For 10 point defects in crystals that contain molybdenum, we calculated the density of states near the Fermi level, change in volume per atom and distance to the site's neighbours with PBEsol in VASP, and the results are gathered in the table below.

```
crystal     crystal structure                                              defect  DOS within 0.4 eV of the Fermi level (states/eV per atom)  change in volume (%)  mean distance to neighbours (Å)
Mo3Sb7                  Im-3m                                            7.14% Sn                                                      0.891                   0.2                            2.946
Ti3MoSi3Ge               Pmm2   8.33% Ga, −2.4% biaxial strain in the (001) plane                                                      0.638                   0.4                            2.750
GaMo2C               P6_3/mmc  12.5% Sn, +1.2% biaxial strain in the (0001) plane                                                      0.591                   1.1                            2.943
TiMoC                    P3m1                                             11.1% O                                                      0.542                  -0.2                            2.132
CrMo2N3                 P-6m2                                              25% Sb                                                      0.518                  10.2                            2.637
MoB2                   P6/mmm                                            12.5% Nb                                                      0.472                   0.7                            2.406
MoN                    P6_3mc                                             4.17% B                                                      0.433                   0.4                            2.177
TiTa2MoC2                P3m1                           W-doped, cell of 24 atoms                                                      0.410                  -0.1                            2.110
NbMo3N4                 P-6m2                          Zr-doped, cell of 32 atoms                                                      0.343                   0.8                            2.237
Nb3MoN4                  Pmm2                                            8.33% Sb                                                      0.283                   1.8                            2.369
```

For the distance to the site's neighbours, the two extremes are Mo3Sb7 with 7.14% Sn, at 2.946 Å, and W-doped TiTa2MoC2, at 2.110 Å. Crystals with a higher density of states near the Fermi level mostly have a larger distance to the site's neighbours as well, although this is a tendency rather than a strict rule. Compare TiMoC with 11.1% O with Nb3MoN4 with 8.33% Sb. Although the density of states near the Fermi level of TiMoC with 11.1% O (0.542 states/eV per atom) is higher than that of Nb3MoN4 with 8.33% Sb (0.283 states/eV per atom), the distance to the site's neighbours of TiMoC with 11.1% O (2.132 Å) is smaller than that of Nb3MoN4 with 8.33% Sb (2.369 Å).